Table of lattice parameter a, minimum optical phonon frequency and effective hole mass for crystals of space group Fm-3m that contain oxygen

The table lists lattice parameter a, minimum optical phonon frequency and effective hole mass for 9 crystals of space group Fm-3m that contain oxygen, all calculated at the PBEsol level with VASP.

```
crystal	a (Å)	min. optical phonon at Γ (cm⁻¹)	hole mass (mₑ)
Ca6TiO8	9.380	127.5	1.2
NbVAg2O6	7.685	-325.2	1.6
Sr2HfTiO6	7.988	-136.1	1.2
LaScAl2O6	7.398	-314.1	0.7
Ca2ScTaO6	7.997	-228.8	1.3
LuScAl2O6	7.250	-363.2	0.7
Ca2TaAlO6	7.668	-195.2	1.1
LaLuAl2O6	7.435	-266.1	0.8
TaNbAg2O6	7.903	-155.1	1.6
```

A larger effective hole mass tends to come with a larger lattice parameter a in this set. NbVAg2O6 and Ca6TiO8 go against this: NbVAg2O6 has the larger effective hole mass (1.6 mₑ against 1.2 mₑ), yet its lattice parameter a is smaller, 7.685 Å against 9.380 Å. Splitting the table, the 4 crystals that contain aluminium give a mean effective hole mass of 0.8 mₑ, and the remaining ones 1.4 mₑ. For the phonon table: imaginary frequencies are given as negative numbers. If one is present, this form of the structure is not stable.